This table gives the mean nearest-neighbour distance and Fermi velocity of 9 crystals of three elements. All values were calculated with r2SCAN using VASP 6.6.1.

| crystal | mean nearest-neighbour distance (Å) | mean Fermi velocity (×10⁵ m/s) |
|---|---|---|
| NiCu2Sn (F-43m) | 2.597 | 9.1 |
| Zr2CO (P4/mmm) | 2.316 | 7.6 |
| In2TeS (R-3m) | 2.924 | 7.1 |
| In2SbN (R3m) | 2.351 | 5.1 |
| BaAlSi (P-6m2) | 2.856 | 4.9 |
| NbAlCo2 (Heusler) | 2.568 | 4.5 |
| HfTiN2 (P-3m1) | 2.212 | 4.2 |
| MgSiSb2 (R3m) | 2.614 | 3.5 |
| LiRh2As (Heusler) | 2.548 | 3.0 |

- I obtain the largest mean nearest-neighbour distance for In2TeS, with 2.924 Å, and the smallest for HfTiN2, with 2.212 Å.
- Within this set, the mean nearest-neighbour distance and the Fermi velocity vary without any evident connection.
- Although their mean nearest-neighbour distances are almost equal, at 2.597 Å for NiCu2Sn and 2.614 Å for MgSiSb2, the Fermi velocity differs clearly: 9.1 ×10⁵ m/s against 3.5 ×10⁵ m/s.